This table gives work function and net spin moment per atom for 16 films with (001) faces that contain iron. The values are not measured. They were calculated with PBE, using Quantum ESPRESSO 7.5.

| crystal | crystal structure | film | work function (eV) | net moment per atom (μB) |
|---|---|---|---|---|
| FeMo2As3(001) | – | 10 Å, Fe at the surface | 3.97 | 0.41 |
| SrMgFeO4(001) | – | 12 Å, Mg at the surface | 4.66 | 0.46 |
| Sr2FeO4(001) | – | 12 Å, Sr at the surface | 2.47 | 0.49 |
| FeWMo(001) | – | 13 Å, W at the surface | 5.20 | 0.68 |
| In3Fe2(001) | – | 12 Å, Fe at the surface | 3.72 | 0.87 |
| FeB(001) | Pnma | 8.0 Å | 4.70 | 0.92 |
| FeCo2Ni2Pd(001) | – | 12 Å, Pd at the surface | 4.99 | 1.33 |
| FeCo2Ni2Ru(001) | – | 12 Å, Ru at the surface | 5.19 | 1.43 |
| Fe3Cu2(001) | – | 9 Å, Cu at the surface | 4.44 | 1.56 |
| Fe2Ni3(001) | Immm | 6.3 Å | 4.48 | 1.57 |
| FeCoNi(001) | P2/m | 18.2 Å | 5.02 | 1.72 |
| MnFe2(001) | Fmmm | 18.1 Å | 4.88 | 1.77 |
| Fe3Ni2(001) | Immm | 20.0 Å | 4.44 | 1.86 |
| Fe2Co3(001) | I4/mmm | 21.2 Å | 4.12 | 2.15 |
| Fe4Ni(001) | I4/mmm | 21.3 Å | 3.87 | 2.29 |
| Fe(001) | fcc | 3.5 Å | 4.74 | 2.80 |

Of all crystals in the table, FeWMo(001) has the largest work function and Sr2FeO4(001) the smallest. There is no clear trend linking the net spin moment per atom to the work function in this set of crystals.